The gap between filled and empty levels and maximum shift of a host atom of 13 point defects in crystals that contain magnesium are listed in the table below. All values were calculated at the PBEsol level with VASP 6.6.1.

```json
[
  {"crystal": "Mg4ZnO5", "crystal structure": "R-3m", "defect": "Mg-on-Zn antisite, cell of 40 atoms", "gap between filled and empty levels (eV)": 3.572, "max. shift of a host atom (Å)": 0.023},
  {"crystal": "MgO", "crystal structure": "wurtzite", "defect": "O interstitial, cell of 49 atoms", "gap between filled and empty levels (eV)": 3.236, "max. shift of a host atom (Å)": 0.750},
  {"crystal": "MgTaNbO6", "crystal structure": "P-42_1m", "defect": "Nb-on-Ta antisite, cell of 36 atoms", "gap between filled and empty levels (eV)": 2.373, "max. shift of a host atom (Å)": 0.006},
  {"crystal": "Mg3SeS2", "crystal structure": "I-4m2", "defect": "Se vacancy, cell of 29 atoms", "gap between filled and empty levels (eV)": 1.930, "max. shift of a host atom (Å)": 0.303},
  {"crystal": "MgZn2S3", "crystal structure": "P3m1", "defect": "S vacancy (next to 4 Zn), cell of 23 atoms", "gap between filled and empty levels (eV)": 1.533, "max. shift of a host atom (Å)": 0.620},
  {"crystal": "Mg5ZnO6", "crystal structure": "Cmmm", "defect": "O vacancy (site 3 of 4), cell of 23 atoms", "gap between filled and empty levels (eV)": 1.525, "max. shift of a host atom (Å)": 0.262},
  {"crystal": "MgTi2GeO6", "crystal structure": "R3", "defect": "Ge vacancy, cell of 39 atoms", "gap between filled and empty levels (eV)": 1.133, "max. shift of a host atom (Å)": 0.358},
  {"crystal": "MgZn3O4", "crystal structure": "Amm2", "defect": "Zn-on-Mg antisite, cell of 32 atoms", "gap between filled and empty levels (eV)": 0.993, "max. shift of a host atom (Å)": 0.014},
  {"crystal": "MgGeO3", "crystal structure": "R-3", "defect": "H interstitial, cell of 41 atoms", "gap between filled and empty levels (eV)": 0.000, "max. shift of a host atom (Å)": 0.429},
  {"crystal": "Li4Mg2SiSn", "crystal structure": "Cmm2", "defect": "Li vacancy (site 1 of 5), cell of 31 atoms", "gap between filled and empty levels (eV)": 0.000, "max. shift of a host atom (Å)": 0.842},
  {"crystal": "Mg2TiSnO6", "crystal structure": "R3", "defect": "H interstitial, cell of 41 atoms", "gap between filled and empty levels (eV)": 0.000, "max. shift of a host atom (Å)": 0.228},
  {"crystal": "MgHgTe2", "crystal structure": "R3m", "defect": "Mg vacancy, cell of 27 atoms", "gap between filled and empty levels (eV)": 0.000, "max. shift of a host atom (Å)": 0.348},
  {"crystal": "MgAlGaO4", "crystal structure": "Imma", "defect": "Al vacancy, cell of 27 atoms", "gap between filled and empty levels (eV)": 0.000, "max. shift of a host atom (Å)": 0.273}
]
```

Within this set, the gap between filled and empty levels and the maximum shift of a host atom appear to be unrelated. Although the S vacancy in MgZn2S3 and the O vacancy in Mg5ZnO6 have nearly equal values of the gap between filled and empty levels, 1.533 eV and 1.525 eV, the maximum shift of a host atom is 0.620 Å for the S vacancy in MgZn2S3 and 0.262 Å for the O vacancy in Mg5ZnO6.